**Table of band gaps for crystals of space group R-3m**

I ran PBEsol+D3 calculations in GPAW 26.7.0 for 12 crystals of space group R-3m. The table gives their band gaps. The crystal structures had been relaxed beforehand with PBE, a different method from the one used here. The mean atomic mass is not a result of the calculations. It follows from the formula.

| crystal | mean atomic mass (u) | band gap (eV) |
|---|---|---|
| CaMgI2F2 | 59.36 | 3.11 |
| CaZnI2F2 | 66.21 | 2.91 |
| CaCdI2F2 | 74.05 | 2.52 |
| CaHgI2F2 | 88.74 | 2.27 |
| KLaTe2 | 108.30 | 1.62 |
| KBiO2 | 70.02 | 0.82 |
| InCuO2 | 52.59 | 0.21 |
| Bi | 208.98 | 0.00 |
| Cd2AsCl | 83.80 | 0.00 |
| LaHgTe2 | 148.68 | 0.00 |
| Sb | 121.76 | 0.00 |
| Cd2BiCl | 117.31 | 0.00 |

Moving one element down its group, we get CaZnI2F2 2.91 eV, CaCdI2F2 2.52 eV, CaHgI2F2 2.27 eV. The band gap is lower at each step. Crystals with a larger band gap mostly have a lower mean atomic mass. It is a tendency, not a strict rule. CaCdI2F2 is one case that doesn't fit. Its band gap of 2.52 eV is larger than the 0.21 eV of InCuO2. Its mean atomic mass of 74.05 u is higher than the 52.59 u of InCuO2. A further case is CaHgI2F2 next to KBiO2. The band gap is 2.27 eV for CaHgI2F2 and 0.82 eV for KBiO2, which makes it larger for CaHgI2F2. The mean atomic mass of CaHgI2F2, at 88.74 u, is still higher than that of KBiO2, at 70.02 u. Split the table by whether the crystals contain calcium. The 4 that do average 2.70 eV in band gap, the others 0.33 eV.